# Table of ionisation energy, electron affinity and minimum direct gap for films with (11-20) faces

Below are the ionisation energy, electron affinity and minimum direct gap of 20 films with (11-20) faces. All values come from calculations with r2SCAN in VASP 6.6.1. These calculations use structures that had already been relaxed with PBEsol.

| crystal | crystal structure | film | ionisation energy (eV) | electron affinity (eV) | minimum direct gap (eV) |
|---|---|---|---|---|---|
| MgZnSeS(11-20) | R3m | 8.0 Å | 6.29 | 3.26 | 3.033 |
| Al3AsP2(11-20) | P3m1 | 3.9 Å | 6.16 | 3.69 | 2.588 |
| Zn4TeS3(11-20) | P3m1 | 9.8 Å | 5.50 | 3.29 | 2.207 |
| MgS2(11-20) | R-3m | 7.9 Å | 5.44 | 3.91 | 1.659 |
| Cd2AsCl(11-20) | P3m1 | 8.9 Å | 5.35 | 4.33 | 1.016 |
| Ga2AsN(11-20) | P3m1 | 5.4 Å | 5.25 | 4.42 | 1.220 |
| AlInSbAs(11-20) | R3m | 8.7 Å | 5.16 | 3.97 | 1.327 |
| AlBN2(11-20) | – | 7 Å, Al at the surface | 5.12 | 2.23 | 2.903 |
| GeSn(11-20) | wurtzite | 6.5 Å, H-capped | 5.11 | 3.11 | 2.060 |
| Si2GeSn(11-20) | P3m1 | 8.1 Å, H-capped | 4.89 | 3.28 | 2.122 |
| HgP2(11-20) | P6_3/mmc | 4.9 Å | 4.89 | 3.72 | 1.290 |
| SnPbSeS(11-20) | R3m | 4.2 Å | 4.88 | 3.28 | 1.691 |
| GeTe(11-20) | R3m | 10.4 Å | 4.80 | 4.17 | 0.732 |
| Ge4SnTe4S(11-20) | R3m | 6.3 Å | 4.78 | 4.24 | 0.677 |
| InBSbN(11-20) | P3m1 | 3.6 Å | 4.65 | 3.64 | 1.003 |
| GaInBiAs(11-20) | R3m | 11.0 Å | 4.55 | 3.96 | 0.591 |
| SrZn2Sb2(11-20) | P-3m1 | 9.0 Å | 3.91 | 2.94 | 1.046 |
| SrAl2Si2(11-20) | P-3m1 | 8.4 Å | 3.77 | 3.14 | 1.005 |
| RbTiPBr2(11-20) | P-6m2 | 4.2 Å | 3.63 | 2.89 | 0.736 |
| K4HgP2(11-20) | R-3m | 11.2 Å | 2.73 | 1.79 | 0.948 |

The minimum direct gap ranges from 0.591 eV for GaInBiAs(11-20) to 3.033 eV for MgZnSeS(11-20). As a tendency, a larger minimum direct gap goes with a higher ionisation energy. A few crystals may depart from it. An exception can be seen in SnPbSeS(11-20) and Cd2AsCl(11-20). With a minimum direct gap of 1.691 eV against 1.016 eV, SnPbSeS(11-20) has the larger minimum direct gap, and still its ionisation energy is lower: 4.88 eV against 5.35 eV for Cd2AsCl(11-20). The 3 crystals that contain zinc have a mean minimum direct gap of 2.095 eV. For the others, the mean is 1.386 eV.